## Calculated formation energy, density and band gap of crystals that contain fluorine

vdW-DF calculations in SIESTA give the formation energy, density and band gap of the 9 crystals that contain fluorine listed here.

| crystal | structure | formation energy (eV/atom) | density (g/cm³) | band gap (eV) |
|---|---|---|---|---|
| CaF2 | rutile | -4.35 | 2.61 | 6.72 |
| CaF2 | Pmc2_1 | -4.21 | 2.91 | 6.19 |
| CaF2 | P4/mmm | -4.15 | 3.01 | 5.14 |
| CaF2 | fluorite | -4.43 | 3.02 | 7.19 |
| CaF2 | Pnma | -4.39 | 3.26 | 7.58 |
| Na3Ag2F5 | Immm | -2.32 | 4.19 | 1.33 |
| Na2LiAg2F5 | Imm2 | -2.31 | 4.24 | 1.15 |
| NaLi2Ag2F5 | Imm2 | -2.30 | 4.26 | 1.19 |
| Li3Ag2F5 | Immm | -2.33 | 4.32 | 1.55 |

As a rule, where the density is higher, the formation energy is higher too. One exception is CaF2 (fluorite). Its density is higher than that of CaF2 (rutile), 3.02 g/cm³ against 2.61 g/cm³, but its formation energy is lower, -4.43 eV/atom against -4.35 eV/atom.